Results for crystals of space group Cmcm: volume per atom and density

In SevenNet 0.13.0, we ran SevenNet-l3i5 calculations on 10 crystals of space group Cmcm. The table holds the resulting volume per atom and density. You do not need a calculation for the mean atomic mass: it is determined by the formula alone.

| crystal | mean atomic mass (u) | volume per atom (Å³) | density (g/cm³) |
|---|---|---|---|
| K2AgSb | 76.96 | 35.3 | 3.620 |
| Si | 28.09 | 22.0 | 2.120 |
| Li2Mg | 12.73 | 20.5 | 1.031 |
| BaZnSO | 62.69 | 20.1 | 5.170 |
| Ag | 107.87 | 19.2 | 9.349 |
| SrNiO2 | 44.58 | 14.0 | 5.287 |
| MgSn2O5 | 42.71 | 13.5 | 5.241 |
| CuSeO4 | 34.42 | 12.7 | 4.510 |
| Re3B | 142.36 | 12.6 | 18.736 |
| NaSbO3 | 38.55 | 11.9 | 5.370 |

On the whole, the mean atomic mass rises with the density: where the density is higher, the mean atomic mass is mostly higher too. NaSbO3 and K2AgSb go against this tendency. The density is 5.370 g/cm³ for NaSbO3 and 3.620 g/cm³ for K2AgSb, so it is higher for NaSbO3, but the mean atomic mass of NaSbO3 is lower: 38.55 u compared with 76.96 u. Although the atoms of K2AgSb are heavier than those of NaSbO3, they occupy more space (35.3 Å³ per atom against 11.9 Å³). Since density is mean atomic mass over volume per atom, this explains why K2AgSb has the lower density.